### Crystals of space group P1, with calculated effective hole mass, band gap, volume per atom and effective electron mass

The table below lists effective hole mass, band gap, volume per atom and effective electron mass for 10 crystals of space group P1, calculated with r2SCAN in VASP.

| crystal | hole mass (mₑ) | band gap (eV) | volume per atom (Å³) | electron mass (mₑ) |
|---|---|---|---|---|
| Ga5InAs5P | 0.127 | 0.802 | 23.2 | 0.1 |
| ZrHf3Se8 | 0.297 | 1.006 | 22.9 | 0.7 |
| Al3InAs2P2 | 0.307 | 1.807 | 22.8 | 0.3 |
| MgZn3Cd4O8 | 0.414 | 0.663 | 13.9 | 0.1 |
| Zr3HfS8 | 0.487 | 1.042 | 20.5 | 0.7 |
| Zn4SiGeSn2N8 | 0.520 | 1.657 | 12.1 | 0.2 |
| Ge2SnS4O2 | 0.909 | 1.880 | 21.9 | 0.4 |
| Ga3InS6 | 0.938 | 2.276 | 22.9 | 0.3 |
| Cd4Si3GeN8 | 1.057 | 1.843 | 12.2 | 0.3 |
| HfTi7O16 | 1.588 | 2.799 | 11.0 | 1.5 |

As a tendency, the crystals whose effective hole mass is larger show a smaller volume per atom. An exception is found in Ga3InS6 and MgZn3Cd4O8: the effective hole mass of Ga3InS6 is larger (0.938 mₑ against 0.414 mₑ), but its volume per atom of 22.9 Å³ is larger than the 13.9 Å³ of MgZn3Cd4O8. Of all entries, Ga5InAs5P has the largest volume per atom (23.2 Å³) and HfTi7O16 the smallest (11.0 Å³). Averaged over the 3 crystals that contain indium, the volume per atom is 23.0 Å³, against 16.4 Å³ for the remaining crystals.